Listed below are 16 crystals of space group I-4m2 together with their band gaps, as calculated with HSE06 in VASP. The geometries used here come from an earlier relaxation with LDA. Only the mean atomic mass is not a calculated quantity here. It is determined by the chemical formula.

| crystal | mean atomic mass (u) | band gap (eV) |
|---|---|---|
| ZrHfSi2O8 | 37.82 | 6.8 |
| Hf2TiSiO8 | 46.74 | 5.7 |
| ZrTiO4 | 33.85 | 3.8 |
| HfTiO4 | 48.39 | 3.8 |
| BaTiV2O8 | 34.59 | 2.9 |
| MnSe | 66.95 | 2.7 |
| Al3As2P | 43.63 | 2.1 |
| Ga3As2P | 65.00 | 2.0 |
| Mg2CdHg2Te5 | 120.02 | 1.4 |
| Al2InSb2As | 81.20 | 1.2 |
| SiGe9 | 68.18 | 0.9 |
| In3As2P | 87.55 | 0.9 |
| Ga2InSb2As | 95.45 | 0.7 |
| GeBiSbTe4 | 130.54 | 0.0 |
| GeSb2Te2Se2 | 104.18 | 0.0 |
| ZrTiSe4 | 75.83 | 0.0 |

As a rule, crystals with a higher mean atomic mass tend to have a smaller band gap, though the tendency is not strict. One exception is Mg2CdHg2Te5: its mean atomic mass of 120.02 u is higher than that of ZrTiSe4 (75.83 u), but its band gap, 1.4 eV, is larger than the 0.0 eV of ZrTiSe4. A clear group trend appears in Al3As2P 2.1 eV, Ga3As2P 2.0 eV, In3As2P 0.9 eV, where the band gap decreases step by step as one element moves down its group. If we separate out the 3 crystals that contain hafnium, their mean band gap comes to 5.4 eV, while the rest average 1.4 eV.